# Change in volume per atom and distance to the site's neighbours of point defects in crystals that contain lutetium

The change in volume per atom and distance to the site's neighbours given here for 9 point defects in crystals that contain lutetium are results of PBEsol calculations carried out with VASP 6.6.1.

```
crystal   crystal structure                                            defect  change in volume (%)  mean distance to neighbours (Å)
LuGaO3                 P3m1  25% Zr, −3.6% biaxial strain in the (0001) plane                   6.7                            2.101
LuAl3N4                P3m1                                          16.7% Cd                   5.2                            2.221
LuCu2O4              I4_1/a                        Hg-doped, cell of 28 atoms                   3.4                            2.234
NaLuS2                 R-3m                        Sr-doped, cell of 28 atoms                   2.3                            2.870
LuYN2                 P-3m1                                           5.56% S                   2.2                            2.591
LuZnInNi              F-43m                        Cu-doped, cell of 32 atoms                  -0.4                            2.760
LuS               rock salt                        Zr-doped, cell of 32 atoms                  -0.5                            2.649
Lu2InPd2             P4/mbm                                          12.5% Cu                  -0.6                            2.853
LuBi              rock salt                                          6.25% Hf                  -0.9                            2.998
```

Among the crystals listed, the change in volume per atom is largest for LuGaO3 with 25% Zr at 6.7 % and smallest for LuBi with 6.25% Hf at -0.9 %. Where the distance to the site's neighbours is larger, the change in volume per atom is usually smaller. An exception is Sr-doped NaLuS2: its distance to the site's neighbours is larger than that of Zr-doped LuS (2.870 Å against 2.649 Å), yet its change in volume per atom is larger (2.3 % against -0.5 %).